# Crystals of space group Cmm2 that contain iridium: lattice parameter b, minimum optical phonon frequency and lattice parameter a

Calculations with PET-OMat-S in UPET 0.3.1 provide the lattice parameter b, minimum optical phonon frequency and lattice parameter a of 14 crystals of space group Cmm2 that contain iridium, which are given in the table below.

| crystal | b (Å) | min. optical phonon at Γ (cm⁻¹) | a (Å) |
|---|---|---|---|
| ZrCo5IrGe6 | 8.960 | -117.89 | 5.087 |
| Al5Cu4Ir3 | 8.280 | -72.03 | 4.612 |
| Cu5Ir3 | 7.553 | 59.54 | 5.327 |
| Co5Ir3 | 7.286 | 84.90 | 5.243 |
| Ni5Ir3 | 7.331 | 89.52 | 5.256 |
| Nb2IrWO8 | 6.956 | 108.69 | 6.944 |
| TiIrRu2O8 | 6.489 | 109.42 | 6.442 |
| TaIr2RuO8 | 6.613 | 112.70 | 6.507 |
| NbIrRu2O8 | 6.645 | 123.19 | 6.521 |
| TiIr2WO8 | 6.838 | 143.94 | 6.725 |
| NbVIr2O8 | 6.823 | 145.85 | 6.729 |
| IrRuW2O8 | 6.863 | 152.75 | 6.877 |
| VIr2RuO8 | 6.423 | 169.44 | 6.413 |
| IrRu2MoO8 | 6.479 | 173.15 | 6.433 |

A tendency can be seen in the table: a larger lattice parameter b mostly comes with a lower minimum optical phonon frequency. Not every pair follows this pattern. For IrRuW2O8 the lattice parameter b is 6.863 Å and for TiIrRu2O8 it is 6.489 Å, so IrRuW2O8 has the larger lattice parameter b, yet the minimum optical phonon frequency of IrRuW2O8, 152.75 cm⁻¹, is higher than the 109.42 cm⁻¹ of TiIrRu2O8. The 9 crystals that contain oxygen have a mean lattice parameter b of 6.681 Å, while the others have one of 7.882 Å.

A negative number in this phonon table stands for an imaginary frequency. It indicates that the crystal is not stable in the structure considered.